## Computed mean nearest-neighbour distance and surface energy: films with (100) faces

We calculated the mean nearest-neighbour distance and surface energy for 20 films with (100) faces and collected the results in the table below. The method was PBEsol, and the program was the unnamed code.

```
crystal         crystal structure    film  mean nearest-neighbour distance (Å)  surface energy (J/m²)
K5Ba2Sb3(100)              I4/mmm   5.8 Å                                 3.43                    0.3
BaSi(100)                    Cmcm   7.4 Å                                 2.87                    0.9
NiAg2Sn(100)               Pmn2_1   9.1 Å                                 2.69                    1.0
NbW2Mo3(100)                 C2/m  14.2 Å                                 2.67                    4.0
PbSe2(100)                 I4/mcm   6.4 Å                                 2.59                    0.4
PtRu3(100)                   Imm2   6.8 Å                                 2.57                    3.3
ThRu2Ge2(100)              I4/mmm   6.4 Å                                 2.55                    2.1
Ni3Sn(100)                   Pmmn   6.3 Å                                 2.53                    1.7
SrNiAgAs2(100)              I-4m2   4.3 Å                                 2.52                    0.7
Rh2Ru5(100)                  C2/m   4.4 Å                                 2.50                    3.0
TaNbP2(100)                  Imm2   9.9 Å                                 2.46                    3.0
CeGaNi2As(100)               I4mm   4.1 Å                                 2.37                    1.4
Hf4N3(100)                 I4/mmm   9.0 Å                                 2.18                    1.8
Ca2SnO4(100)                 Pbam   5.7 Å                                 2.11                    1.6
Ba2Cu3O5(100)                Cmmm   4.0 Å                                 2.00                    0.8
YAl4N5(100)                  C2/m  17.4 Å                                 1.99                    2.7
TaZn2N3(100)               Cmc2_1  14.6 Å                                 1.94                    1.1
V2O5(100)                    Pmmn   8.8 Å                                 1.68                    0.7
CdSO4(100)                 Pmn2_1  16.3 Å                                 1.61                    0.4
SiO2(100)                P4_32_12  12.6 Å                                 1.59                    2.0
```

In this set of crystals, the surface energy told us little about the mean nearest-neighbour distance. We saw no clear pattern between them.